Formation energy and band gap of crystals that contain sodium

Below are 9 crystals that contain sodium. For each, the table gives formation energy and band gap, calculated with PBEsol in GPAW.

| crystal | structure | formation energy (eV/atom) | band gap (eV) |
|---|---|---|---|
| NaLaTiSnO6 | P4mm | -2.64 | 2.0 |
| Na2HF | P4/mmm | -1.45 | 3.4 |
| RbK3Na4Se4 | P-43m | -1.00 | 2.0 |
| NaScTe2 | I4/mcm | -0.96 | 0.7 |
| NaSbTeSe | R3m | -0.53 | 0.8 |
| Na6ZnSb2 | C2/m | -0.25 | 0.0 |
| NaSn2 | I4/mmm | -0.13 | 0.0 |
| Na4PdPtC4 | P-3m1 | 0.06 | 0.5 |
| Na6CS | Pmmm | 0.15 | 0.0 |

Na6CS has the highest formation energy in the table, at 0.15 eV/atom. NaLaTiSnO6 has the lowest formation energy, at -2.64 eV/atom. There is a tendency here. Crystals with a larger band gap mostly show a lower formation energy. Na4PdPtC4 goes against this. Its band gap is larger than that of Na6ZnSb2, 0.5 eV against 0.0 eV. Yet its formation energy is higher: 0.06 eV/atom against -0.25 eV/atom.